We consider 8 crystals of space group P-31m. Their lattice parameter a and density, given in the table, are results of SCAN+rVV10 calculations carried out in VASP 6.6.1. The mean atomic mass requires no calculation of the kind described above, since it is fixed by the formula.

```
crystal,mean atomic mass (u),a (Å),density (g/cm³)
Li2NbF6,25,4.85,3.930
ScSiS3,34,6.20,2.627
Li2HfF6,34,4.87,5.405
ScSiSe3,62,6.49,4.195
SrBi2O6,67,5.57,6.987
ScSiTe3,91,7.03,4.953
GaGeTe3,105,6.94,5.842
InGeTe3,114,7.15,5.932
```

Among these crystals, InGeTe3 has the largest lattice parameter a and Li2NbF6 the smallest. A higher mean atomic mass is generally accompanied by a larger lattice parameter a in this table. Consider, as a counterexample, SrBi2O6 and ScSiS3. The mean atomic mass is 67 u for SrBi2O6 and 34 u for ScSiS3, whereas the lattice parameter a is 5.57 Å and 6.20 Å, so the lattice parameter a of SrBi2O6 is smaller despite its higher mean atomic mass.